Calculated density, formation energy and mean nearest-neighbour distance of crystals that contain silver

For 7 crystals that contain silver, the table gives the density, formation energy and mean nearest-neighbour distance as PBE+D3(BJ) calculations in VASP yield them.

| crystal | density (g/cm³) | formation energy (eV/atom) | mean nearest-neighbour distance (Å) |
|---|---|---|---|
| GaAgTeSe (R3m) | 6.4 | -0.0033 | 2.570 |
| AgBiCl4 (C2/m) | 4.6 | -0.8654 | 2.724 |
| Ag2PH2Cl (Amm2) | 5.2 | 0.0843 | 1.990 |
| InAgSn (half-Heusler) | 7.3 | 0.1327 | 2.930 |
| InAg2Sn (P2/m) | 8.9 | 0.0179 | 2.947 |
| Ag3Au (P6_3/mmc) | 12.7 | -0.0357 | 2.879 |
| AgSbCl4 (P-1) | 4.2 | -0.5885 | 2.548 |

- The mean nearest-neighbour distance ranges from 1.990 Å for Ag2PH2Cl to 2.947 Å for InAg2Sn.
- Crystals with a higher density tend to have a larger mean nearest-neighbour distance as well.
- One exception involves GaAgTeSe and AgBiCl4. Although GaAgTeSe has the higher density, with 6.4 g/cm³ against 4.6 g/cm³, its mean nearest-neighbour distance of 2.570 Å is smaller than that of AgBiCl4, 2.724 Å.